The table lists bulk modulus, density, minimum direct gap and shear modulus for 10 crystals that contain germanium, calculated with PBEsol in VASP.

```
crystal	bulk modulus (GPa)	density (g/cm³)	minimum direct gap (eV)	shear modulus (GPa)
Ti2NiPtGe2 (P-4m2)	162.70	8.553	0.649	75
HfGeO4 (C2/m)	154.76	6.875	3.744	34
ZrSi3GeSnN8 (R3m)	220.93	5.528	0.998	126
TiSi4GeN8 (F-43m)	274.31	4.552	3.113	171
CsGeBr3 (cubic perovskite)	26.62	4.533	0.316	15
KGeI3 (cubic perovskite)	21.17	4.213	0.187	12
SrAlGeH (P3m1)	52.50	4.164	1.319	42
Mg3Si2GeN6 (P31m)	151.56	3.526	0.915	79
Si5Ge (I-4m2)	89.62	2.883	0.491	60
Si7Ge (P-4m2)	90.72	2.746	0.551	61
```

- Crystals with a higher bulk modulus mostly have a larger minimum direct gap as well.
- Ti2NiPtGe2 and SrAlGeH go against this. The bulk modulus is 162.70 GPa for Ti2NiPtGe2 and 52.50 GPa for SrAlGeH, while the minimum direct gap is 0.649 eV for Ti2NiPtGe2 and 1.319 eV for SrAlGeH, so Ti2NiPtGe2 has the smaller minimum direct gap despite its higher bulk modulus.
- No crystal here exceeds the minimum direct gap of HfGeO4, which is 3.744 eV, and none falls below that of KGeI3, which is 0.187 eV.

Whether all of these crystals can be made is not something these calculations tell us, and some are known only on paper.